Mean nearest-neighbour distance, bulk modulus and formation energy of crystals of space group C2/m

Listed below are 15 crystals of space group C2/m together with their mean nearest-neighbour distance, bulk modulus and formation energy, as obtained from calculations with PET-OMat-S+D3(BJ) in UPET 0.3.1.

```
crystal       mean nearest-neighbour distance (Å)  bulk modulus (GPa)  formation energy (eV/atom)
Bi3SbTe6                                     3.05                  38                      -0.200
Bi4AsTe4Br                                   3.04                  41                      -0.227
Sb4Te5Se                                     3.01                  32                      -0.160
Bi2Sb4Te7Se2                                 3.00                  36                      -0.202
NbBiI8                                       2.85                  13                      -0.702
GaCuI4                                       2.75                  23                      -0.534
Ag2BiSbS4                                    2.74                  72                      -0.305
InSe                                         2.68                  26                      -0.489
Ag2BiAsS4                                    2.66                  73                      -0.234
Ag2BiPS4                                     2.60                  73                      -0.163
GaIn2Se3                                     2.59                  26                      -0.476
GaInSe2                                      2.58                  25                      -0.478
ZrHfS4                                       2.54                  42                      -1.689
ZnCdCl4                                      2.51                  22                      -1.332
Sc4GaInN6                                    2.21                 201                      -1.397
```

The highest formation energy in the table belongs to Sb4Te5Se (-0.160 eV/atom), whereas the lowest formation energy is found for ZrHfS4 (-1.689 eV/atom). The data suggest that mean nearest-neighbour distance and formation energy are linked, in the sense that a higher formation energy is mostly found together with a larger mean nearest-neighbour distance. The trend does not hold for all pairs. The mean nearest-neighbour distance of NbBiI8 is larger than that of Ag2BiPS4 (2.85 Å against 2.60 Å), but its formation energy is lower (-0.702 eV/atom against -0.163 eV/atom). The sequence Ag2BiPS4 -0.163 eV/atom, Ag2BiAsS4 -0.234 eV/atom, Ag2BiSbS4 -0.305 eV/atom follows one element down its group while the other elements stay the same. Over this sequence the formation energy goes down at each step.